### The mean nearest-neighbour distance, Fermi velocity and density of crystals of three elements

Here we look at 14 crystals of three elements. For each one, the table gives the mean nearest-neighbour distance, Fermi velocity and density as calculated with optB86b-vdW using VASP.

| crystal | structure | mean nearest-neighbour distance (Å) | mean Fermi velocity (×10⁵ m/s) | density (g/cm³) |
|---|---|---|---|---|
| BSbN2 | P-6m2 | 1.9808 | 4.478 | 5.481 |
| HgSiN2 | P-6m2 | 1.9857 | 3.971 | 7.212 |
| AlMoN2 | P-3m1 | 2.0605 | 6.119 | 6.794 |
| TiCrN2 | P4/mmm | 2.0807 | 5.145 | 5.812 |
| ZrNbC2 | R-3m | 2.2789 | 6.031 | 7.162 |
| CdGeP2 | R3m | 2.3897 | 3.503 | 4.352 |
| FeCoNi2 | Pmm2 | 2.4585 | 2.609 | 8.925 |
| NiMoGe | I4mm | 2.5115 | 2.579 | 9.338 |
| CoCuSn2 | P-3m1 | 2.5690 | 5.408 | 8.447 |
| LiAl2Rh | Heusler | 2.6049 | 8.154 | 4.998 |
| MnGaPd2 | Heusler | 2.6576 | 6.329 | 9.697 |
| HfTeSe | P3m1 | 2.7423 | 3.922 | 7.778 |
| TaNbMo2 | P2/m | 2.7544 | 6.077 | 11.664 |
| AgIrW2 | Pmm2 | 2.7671 | 3.938 | 17.956 |

In this set of crystals, the density does not tell us much about the Fermi velocity. The two show no clear connection. Among these crystals, LiAl2Rh has the highest Fermi velocity (8.154 ×10⁵ m/s). The lowest value, 2.579 ×10⁵ m/s, is found for NiMoGe.